The following table summarises the interlayer binding energy, layer spacing and mean nearest-neighbour distance obtained so far for 10 sheets that contain tellurium. Every value comes from a calculation with r2SCAN+D3(BJ), run in GPAW.

```
crystal                               form  binding energy of the two layers (J/m²)  layer spacing (Å)  mean nearest-neighbour distance (Å)
MoTeS                 parallel, Te over Mo                                    0.427              6.661                                 2.52
WTeS          turned 180°, S over a hollow                                    0.410              6.755                                 2.52
Ti2PTe2               parallel, Te over Te                                    0.306             10.275                                 2.59
ScSbTe3   turned 180°, Te over a deeper Te                                    0.288             10.425                                 2.93
HgPbTe2         parallel, Te over a hollow                                    0.263              8.518                                 2.89
Ga2TeSe            turned 180°, Se over Ga                                    0.243              8.296                                 2.50
GaInTe2         parallel, Te over a hollow                                    0.234              8.742                                 2.68
Bi2Te2S            turned 180°, Te over Te                                    0.180             11.066                                 3.01
Bi2Te2Se           turned 180°, Te over Se                                    0.174             11.253                                 3.01
Bi2TeSe2           turned 180°, Se over Se                                    0.168             11.002                                 2.94
```

On the whole, crystals with a larger layer spacing also tend to have a larger mean nearest-neighbour distance, although the trend is not without exceptions. Against this trend, Ti2PTe2 combines a larger layer spacing than HgPbTe2 (10.275 Å versus 8.518 Å) with a mean nearest-neighbour distance that is smaller (2.59 Å versus 2.89 Å).